### Computed densities of crystals that contain carbon

HISS calculations in the unnamed code gave the densities listed here for 9 crystals that contain carbon. The mean atomic mass needed no calculation beyond the formula.

```
crystal  structure  density (g/cm³)  mean atomic mass (u)
Mg2C3         C2/m              2.6                 16.93
TiSiC2       P-4m2              3.6                 24.99
ZrSiC2       P-4m2              4.5                 35.83
Ti4C3N       Pm-3m              5.2                 30.19
ScIn3C3   P6_3/mmc              6.7                 60.78
YIn3C3    P6_3/mmc              7.0                 67.06
HfSiC2       P-4m2              7.4                 57.65
LuIn3C3   P6_3/mmc              8.4                 79.35
Hf4C3N       Pm-3m             13.0                 95.50
```

Where the mean atomic mass was higher, the density was mostly higher too. Against this tendency, ZrSiC2 had a higher mean atomic mass than Ti4C3N (35.83 u and 30.19 u) but a lower density (4.5 g/cm³ and 5.2 g/cm³). Volume per atom explains why ZrSiC2 was less dense than Ti4C3N even with heavier atoms. Each atom of ZrSiC2 occupied 13.102 Å³, each atom of Ti4C3N only 9.688 Å³, and density is the mean atomic mass divided by the volume per atom.